Listed are 18 crystals that contain hafnium with their volumes per atom, as calculated with PET-OMat-S+D3(BJ) in UPET 0.3.1. The mean atomic mass follows directly from the composition and is not a result of the calculations.

```
crystal           structure  mean atomic mass (u)  volume per atom (Å³)
ZrHfO4                P-3m1                 55.62                  13.8
ZrHfSe4              P2_1/m                 97.60                  24.3
CaHfO3     cubic perovskite                 53.31                  13.6
HfTiS6                   Pm                 52.34                  18.8
Hf2TiVO8                 Cm                 48.65                  13.3
HfBrN                  R-3m                 90.80                  18.2
HfTiI8                   P2                124.16                  38.2
HfSi2O6                C222                 36.74                  17.0
HfSnSe4                C2/m                102.18                  25.2
Hf3Se2S4               C2/m                 91.29                  22.5
Hf3TiS8                P2/m                 69.98                  20.8
ZrHfSe2S2                Pm                 81.96                  23.0
HfTiO4                 P2_1                 48.39                  10.6
HfZn2GeO6                R3                 47.79                  10.8
ZrHfS6                   Pm                 57.76                  20.0
HfTi3O8               P-4m2                 37.51                  10.2
HfSiS                P4/nmm                 79.55                  16.2
HfSeS                   R3m                 96.51                  22.6
```

Among these crystals the volume per atom is largest for HfTiI8 (38.2 Å³) and smallest for HfTi3O8 (10.2 Å³). The mean atomic mass broadly follows the volume per atom: crystals whose volume per atom is larger mostly have a higher mean atomic mass. HfSi2O6 departs from this: its volume per atom is larger than that of Hf2TiVO8 (17.0 Å³ against 13.3 Å³), yet its mean atomic mass is lower (36.74 u against 48.65 u).

Calculations of this kind do not show whether all of these crystals can be made, and some exist only on paper.